Table of density, lattice parameter a and formation energy for crystals of space group Imm2 that contain tellurium

For 15 crystals of space group Imm2 that contain tellurium, the table gives the density, lattice parameter a and formation energy as calculated with PBEsol in Quantum ESPRESSO 7.5. We take the mean atomic mass from the formula, not from the calculations.

| crystal | density (g/cm³) | a (Å) | mean atomic mass (u) | formation energy (eV/atom) |
|---|---|---|---|---|
| Zr8TeSe3N8 | 6.550 | 3.64 | 60 | -1.7143 |
| Zr8Te3SeN8 | 6.774 | 3.66 | 65 | -1.6105 |
| Mg3Te2Se | 3.661 | 4.44 | 68 | -0.9411 |
| Sc8Te3Se5 | 5.504 | 3.86 | 71 | -1.4854 |
| Zn5TeSe3S | 5.289 | 4.01 | 72 | -0.6164 |
| Sc2GeTe3Se | 5.524 | 5.71 | 89 | -0.8917 |
| MgZn2Cd2Te5 | 5.373 | 4.45 | 102 | -0.4548 |
| Cd3Te2Se | 5.767 | 4.51 | 112 | -0.4240 |
| MnPtTe2 | 9.927 | 4.11 | 126 | -0.0910 |
| ZnCdHgTe3 | 6.537 | 4.49 | 127 | -0.2804 |
| Cd4HgTe5 | 6.211 | 4.61 | 129 | -0.3176 |
| Mg2Hg3Te5 | 6.258 | 4.62 | 129 | -0.3881 |
| ZnCd2Hg2Te5 | 6.658 | 4.54 | 133 | -0.2607 |
| Cd2Hg3Te3Se2 | 7.064 | 4.51 | 137 | -0.2574 |
| CdHg2Te3 | 7.166 | 4.62 | 149 | -0.2011 |

The table shows a tendency for mean atomic mass and lattice parameter a to rise together. The tendency does not hold for Cd2Hg3Te3Se2 and Sc2GeTe3Se. With 137 u against 89 u, Cd2Hg3Te3Se2 has the higher mean atomic mass, yet its lattice parameter a (4.51 Å) is smaller than that of Sc2GeTe3Se (5.71 Å). Of all crystals in the table, Sc2GeTe3Se has the largest lattice parameter a (5.71 Å) and Zr8TeSe3N8 the smallest (3.64 Å).